# The density of states near the Fermi level, volume per atom and Fermi velocity of crystals of two elements

Using PBEsol in GPAW, we calculated the density of states near the Fermi level, volume per atom and Fermi velocity of 6 crystals of two elements, and the results are collected in the table below. Unlike the other columns, the mean atomic mass was not calculated but simply read off the chemical formula.

```json
[
  {"crystal": "CaN2", "structure": "I4/mmm", "DOS within 0.2 eV of the Fermi level (states/eV per atom)": 0.430, "mean atomic mass (u)": 22.70, "volume per atom (Å³)": 12.4, "mean Fermi velocity (×10⁵ m/s)": 5.65},
  {"crystal": "ZnAl", "structure": "R-3m", "DOS within 0.2 eV of the Fermi level (states/eV per atom)": 0.313, "mean atomic mass (u)": 46.18, "volume per atom (Å³)": 15.3, "mean Fermi velocity (×10⁵ m/s)": 14.24},
  {"crystal": "AlNi3", "structure": "Fm-3m", "DOS within 0.2 eV of the Fermi level (states/eV per atom)": 0.728, "mean atomic mass (u)": 50.77, "volume per atom (Å³)": 11.0, "mean Fermi velocity (×10⁵ m/s)": 3.06},
  {"crystal": "AlSb", "structure": "rock salt", "DOS within 0.2 eV of the Fermi level (states/eV per atom)": 0.545, "mean atomic mass (u)": 74.37, "volume per atom (Å³)": 23.0, "mean Fermi velocity (×10⁵ m/s)": 8.84},
  {"crystal": "Ta2Co", "structure": "antifluorite", "DOS within 0.2 eV of the Fermi level (states/eV per atom)": 1.167, "mean atomic mass (u)": 140.28, "volume per atom (Å³)": 16.9, "mean Fermi velocity (×10⁵ m/s)": 3.32},
  {"crystal": "LuCd", "structure": "CsCl type", "DOS within 0.2 eV of the Fermi level (states/eV per atom)": 0.766, "mean atomic mass (u)": 143.69, "volume per atom (Å³)": 23.4, "mean Fermi velocity (×10⁵ m/s)": 4.76}
]
```

A larger volume per atom tends to go with a higher mean atomic mass in this table. One pair that breaks the pattern is CaN2 and AlNi3. Although CaN2 has a larger volume per atom (12.4 Å³, compared with 11.0 Å³ for AlNi3), its mean atomic mass is lower (22.70 u, compared with 50.77 u). LuCd has the largest volume per atom in the table, 23.4 Å³, and AlNi3 the smallest volume per atom, 11.0 Å³.